**Computed values of band gaps for crystals of space group I-4**

For 16 crystals of space group I-4, the table gives the band gaps as calculated with GLLB-SC in GPAW. The crystal structures had been relaxed beforehand with PBEsol. The column of mean atomic mass follows from the chemical formula and was not calculated.

| crystal | mean atomic mass (u) | band gap (eV) |
|---|---|---|
| ZnGa2Te4 | 102 | 1.6 |
| Ga2CuAgSe4 | 78 | 1.0 |
| ZnHgSnS4 | 73 | 2.5 |
| AlInCu2Se4 | 73 | 1.4 |
| AlCuGeSe4 | 68 | 1.9 |
| Cu2ZnSnS4 | 55 | 1.2 |
| Ga2CdS4 | 54 | 3.9 |
| AlBiO4 | 50 | 3.8 |
| Hf2SiGeO8 | 49 | 7.5 |
| HfGe5N8 | 47 | 2.7 |
| Y2WSiO8 | 43 | 5.0 |
| SnSiO4 | 35 | 6.4 |
| HfSi4C5 | 35 | 3.1 |
| Mg2SiSnN4 | 31 | 4.0 |
| Si5CN8 | 19 | 4.3 |
| LiSiBO4 | 16 | 10.6 |

As a tendency, the band gap is smaller in those crystals whose mean atomic mass is higher. Hf2SiGeO8 and Mg2SiSnN4 go against this tendency: Hf2SiGeO8 has the higher mean atomic mass of the two (49 u against 31 u), yet its band gap, 7.5 eV, is larger than that of Mg2SiSnN4, 4.0 eV. The tendency also fails for Ga2CdS4 and HfGe5N8. Of the two, Ga2CdS4 has the higher mean atomic mass, at 54 u against 47 u, while its band gap (3.9 eV) is larger than that of HfGe5N8 (2.7 eV). A mean band gap of 6.7 eV is found for the 5 crystals that contain oxygen, compared with 2.5 eV for the rest. The band gap ranges from 1.0 eV for Ga2CuAgSe4 to 10.6 eV for LiSiBO4. These calculations leave open whether all the crystals can be made, and a number of them exist only on paper.